## Table of density of states near the Fermi level and maximum shift of a host atom for point defects in crystals that contain silicon

Using VASP 6.6.1 and PBEsol, we calculated the density of states near the Fermi level and maximum shift of a host atom for 10 point defects in crystals that contain silicon, and the table shows the results.

```json
[
  {"crystal": "Si5GeSn2", "crystal structure": "R3m", "defect": "Si-on-Ge antisite, cell of 32 atoms", "DOS within 0.4 eV of the Fermi level (states/eV per atom)": 0.082, "max. shift of a host atom (Å)": 0.0},
  {"crystal": "Si5Sn", "crystal structure": "P-3m1", "defect": "Si vacancy (site 1 of 5), cell of 35 atoms", "DOS within 0.4 eV of the Fermi level (states/eV per atom)": 0.160, "max. shift of a host atom (Å)": 0.6},
  {"crystal": "WMoSi2Ge2", "crystal structure": "C2/m", "defect": "W-on-Mo antisite, cell of 36 atoms", "DOS within 0.4 eV of the Fermi level (states/eV per atom)": 0.186, "max. shift of a host atom (Å)": 0.0},
  {"crystal": "WSiGe", "crystal structure": "P4/nmm", "defect": "H interstitial, cell of 25 atoms", "DOS within 0.4 eV of the Fermi level (states/eV per atom)": 0.196, "max. shift of a host atom (Å)": 0.1},
  {"crystal": "Si3C", "crystal structure": "P3m1", "defect": "O interstitial, cell of 37 atoms", "DOS within 0.4 eV of the Fermi level (states/eV per atom)": 0.210, "max. shift of a host atom (Å)": 0.5},
  {"crystal": "CoIrSi4", "crystal structure": "P4/mmm", "defect": "Co interstitial, cell of 25 atoms", "DOS within 0.4 eV of the Fermi level (states/eV per atom)": 0.316, "max. shift of a host atom (Å)": 0.1},
  {"crystal": "TiTaSi4", "crystal structure": "Amm2", "defect": "Si vacancy (site 2 of 4), cell of 29 atoms", "DOS within 0.4 eV of the Fermi level (states/eV per atom)": 0.318, "max. shift of a host atom (Å)": 0.3},
  {"crystal": "NiIrSi2", "crystal structure": "Pmm2", "defect": "Ni-on-Si antisite (next to 2 Ir, 4 Ni and 6 Si), cell of 32 atoms", "DOS within 0.4 eV of the Fermi level (states/eV per atom)": 0.389, "max. shift of a host atom (Å)": 0.2},
  {"crystal": "Ir2RuSi6", "crystal structure": "P-3m1", "defect": "Ru-on-Si antisite (next to 4 Ir), cell of 36 atoms", "DOS within 0.4 eV of the Fermi level (states/eV per atom)": 0.438, "max. shift of a host atom (Å)": 0.1},
  {"crystal": "Ni2Si", "crystal structure": "Pnma", "defect": "Ni-on-Si antisite, cell of 24 atoms", "DOS within 0.4 eV of the Fermi level (states/eV per atom)": 0.565, "max. shift of a host atom (Å)": 0.1}
]
```

In this table, density of states near the Fermi level and maximum shift of a host atom show no clear connection. The 3 crystals that contain germanium have a mean density of states near the Fermi level of 0.155 states/eV per atom, compared with 0.342 states/eV per atom for the rest.